I ran PBE calculations in VASP for 16 films that contain arsenic, and the table collects the resulting electron affinity and band gap.

```
crystal           crystal structure                     film  electron affinity (eV)  band gap (eV)
K2NaAlAs2(010)                 Ibam                   15.1 Å                    1.28          0.752
AlGaInAs3(010)                   Cm                    4.2 Å                    3.59          1.720
AlIn2AsP2(11-20)               P3m1                    8.3 Å                    3.90          1.398
LiGaAsI(11-20)                  R3m                   12.4 Å                    3.94          1.089
Ga3Sb2As(100)                  Imm2                    8.6 Å                    3.97          0.694
Al2GaAs3(010)                  Imm2                   12.2 Å                    4.08          1.069
Al2Ga2AsN3(010)                  Cm                    5.1 Å                    4.09          1.125
MgSnAs2(11-20)                  R3m                    4.3 Å                    4.13          1.255
In2SbAs(110)                      –   9 Å, As at the surface                    4.16          0.564
GaCuAsBr(11-20)                 R3m                    6.1 Å                    4.27          1.015
Ga5Sb4As(100)                  Imm2                    6.5 Å                    4.48          0.189
GaIn2As2P(11-20)               P3m1                    6.3 Å                    4.48          0.588
AlAs(110)                         –  10 Å, As at the surface                    4.51          0.819
Al2InSb2As(010)                  Cm                    6.6 Å                    4.66          0.220
AlGa5As6(010)                    Cm                    6.1 Å                    4.75          0.370
AlGa2As3(100)                 I-4m2                    6.1 Å                    4.77          0.353
```

I see a general tendency for the electron affinity to be smaller when the band gap is larger. It is a tendency, not a law. The tendency does not hold for MgSnAs2(11-20) compared with K2NaAlAs2(010). Although the band gap of MgSnAs2(11-20) is larger (1.255 eV against 0.752 eV), its electron affinity, 4.13 eV, is larger than the 1.28 eV of K2NaAlAs2(010). If I sort the table by band gap, AlGaInAs3(010) comes out on top at 1.720 eV and Ga5Sb4As(100) at the bottom at 0.189 eV.